Effective electron mass and minimum direct gap for a set of crystals that contain sulfur

For 6 crystals that contain sulfur we computed the effective electron mass and minimum direct gap at the PBE level in PySCF. The results are given in the following table. We list the mean atomic mass for reference. It is taken from the formula rather than computed.

\begin{tabular}{lrrrr}
\hline
crystal & structure & mean atomic mass (u) & electron mass (mₑ) & minimum direct gap (eV) \\
\hline
Zn3CdS4 & Amm2 & 54.60 & 0.15 & 1.55 \\
Zn3CdS4 & P3m1 & 54.60 & 0.15 & 1.48 \\
Ba2TaSbS6 & R-3 & 76.97 & 0.17 & 0.72 \\
KIn2AgS4 & I-4 & 63.11 & 0.18 & 1.02 \\
Ba2TaBiS6 & R-3 & 85.70 & 0.21 & 1.09 \\
Pb4TeSe2S & Pm & 143.30 & 0.48 & 1.03 \\
\hline
\end{tabular}

As a rule of thumb for this table, the larger the effective electron mass, the higher the mean atomic mass, although the trend is not strict. For KIn2AgS4 against Ba2TaSbS6 it works the other way: the larger effective electron mass belongs to KIn2AgS4 (0.18 mₑ against 0.17 mₑ), but the mean atomic mass of KIn2AgS4 is lower (63.11 u against 76.97 u).